For 8 crystals of space group Immm, the formation energy, Debye temperature and lattice parameter b were calculated with SevenNet-l3i5+D3(BJ) using SevenNet, and the results are given in the following table.

| crystal | formation energy (eV/atom) | elastic Debye temperature (K) | b (Å) |
|---|---|---|---|
| Mg4ZnO5 | −2.5466 | 751.74 | 4.2290 |
| Mg4CdO5 | −2.4280 | 662.89 | 4.3696 |
| CaMg4O5 | −2.8213 | 805.13 | 4.3886 |
| Mg4HgO5 | −2.2122 | 511.88 | 4.3988 |
| Li9Bi2Sb | −0.6238 | 247.94 | 6.5297 |
| Mg3ZnF8 | −3.2986 | 533.57 | 6.6025 |
| MgZn3F8 | −2.6628 | 420.16 | 6.6783 |
| Hf2GeSnO8 | −2.6284 | 506.73 | 6.6854 |

A smaller lattice parameter b was usually found in the crystals whose Debye temperature was higher. Compared with Li9Bi2Sb, Hf2GeSnO8 had a higher Debye temperature, 506.73 K against 247.94 K, and yet a larger lattice parameter b, 6.6854 Å against 6.5297 Å, contrary to the tendency.